The formation energy, density and mean nearest-neighbour distance of 11 crystals of three elements were determined by PBEsol calculations in VASP 6.6.1 and are presented below. Values of the mean atomic mass follow from the formula of each crystal and are not calculation results.

| crystal | structure | formation energy (eV/atom) | density (g/cm³) | mean nearest-neighbour distance (Å) | mean atomic mass (u) |
|---|---|---|---|---|---|
| Li5LaSi4 | P4/m | −0.165 | 2.803 | 2.59 | 29 |
| Rb4BrCl3 | Pm-3m | −1.942 | 3.011 | 3.31 | 66 |
| NaYS2 | R-3m | −1.892 | 3.312 | 2.76 | 44 |
| GeCO4 | I-4 | −1.397 | 3.731 | 1.46 | 25 |
| Sr4TeO3 | Pm-3m | −1.966 | 4.703 | 2.85 | 66 |
| SrWSe4 | I4_1/a | −0.687 | 5.616 | 2.46 | 98 |
| HfSi3O8 | C2/m | −2.902 | 6.075 | 1.81 | 33 |
| NiAsS | P2_13 | −0.422 | 6.229 | 2.31 | 55 |
| GaBi3Br3 | Pm-3m | −0.266 | 7.081 | 3.02 | 134 |
| CsRe2P2 | I4/mmm | −0.236 | 8.608 | 2.65 | 113 |
| ScPt2W | Amm2 | −0.593 | 15.862 | 2.67 | 155 |

Among the crystals considered, ScPt2W has the highest density (15.862 g/cm³), while Li5LaSi4 has the lowest (2.803 g/cm³). With some exceptions, the crystals with a higher mean atomic mass also show a higher density. This tendency is not without exceptions. Although Rb4BrCl3 has the higher mean atomic mass (66 u against 33 u for HfSi3O8), its density of 3.011 g/cm³ is lower than that of HfSi3O8, 6.075 g/cm³. The atoms of Rb4BrCl3 are heavier on average than those of HfSi3O8, yet Rb4BrCl3 is less dense. The explanation lies in the space they occupy, since the volume per atom of 36.4 Å³ for Rb4BrCl3 exceeds the 8.9 Å³ of HfSi3O8. Similarly, SrWSe4 and NiAsS depart from the trend: although the mean atomic mass of SrWSe4 is higher (98 u compared with 55 u), its density is lower (5.616 g/cm³ versus 6.229 g/cm³). Density depends on both mean atomic mass and volume per atom. In the case of SrWSe4 and NiAsS, the heavier atoms of SrWSe4 are more than offset by its volume per atom of 28.9 Å³, compared with 14.7 Å³ for NiAsS, so that SrWSe4 is the less dense of the two.